We ran MACE-MPA-0 calculations in MACE on 15 crystals that contain cadmium and collected their bulk modulus and formation energy in the table below.

| crystal | bulk modulus (GPa) | formation energy (eV/atom) |
|---|---|---|
| TlCd3 (R-3m) | 27.2 | 0.0361 |
| AlCd2Ni (Pm) | 55.3 | −0.0591 |
| SrHfZnCd3Sb4 (Pm) | 45.6 | −0.2388 |
| Ti3CdNi3Si2 (Amm2) | 132.9 | −0.4809 |
| GaCd2AgSe4 (I-42m) | 42.0 | −0.5538 |
| EuCd2SbAs (P3m1) | 45.4 | −0.5640 |
| Zn3Cd2Se2S3 (R3m) | 55.4 | −0.6987 |
| Zn3CdSe2S2 (Cmm2) | 57.2 | −0.7167 |
| MgCd3Se2S2 (P3m1) | 45.9 | −0.7932 |
| CdPdO2 (Pmna) | 122.4 | −0.8492 |
| Cd2SnO4 (Pbam) | 135.6 | −1.4781 |
| MgCdGe2O6 (R3) | 157.3 | −1.9232 |
| MgGa4CdO8 (F-43m) | 154.7 | −2.0280 |
| Mg3CdO4 (C2/m) | 138.1 | −2.3562 |
| Mg6CdO7 (R-3m) | 146.4 | −2.5702 |

- Crystals with a higher formation energy tend to have a lower bulk modulus, though this is a tendency and not a strict rule.
- An exception to watch for is Ti3CdNi3Si2. Its formation energy of −0.4809 eV/atom is above the −0.7932 eV/atom of MgCd3Se2S2, and still its bulk modulus (132.9 GPa) is higher than that of MgCd3Se2S2 (45.9 GPa).
- Another case is AlCd2Ni against GaCd2AgSe4. With −0.0591 eV/atom, AlCd2Ni has a higher formation energy than GaCd2AgSe4 with −0.5538 eV/atom, and still the bulk modulus of AlCd2Ni, 55.3 GPa, is higher than that of GaCd2AgSe4, 42.0 GPa.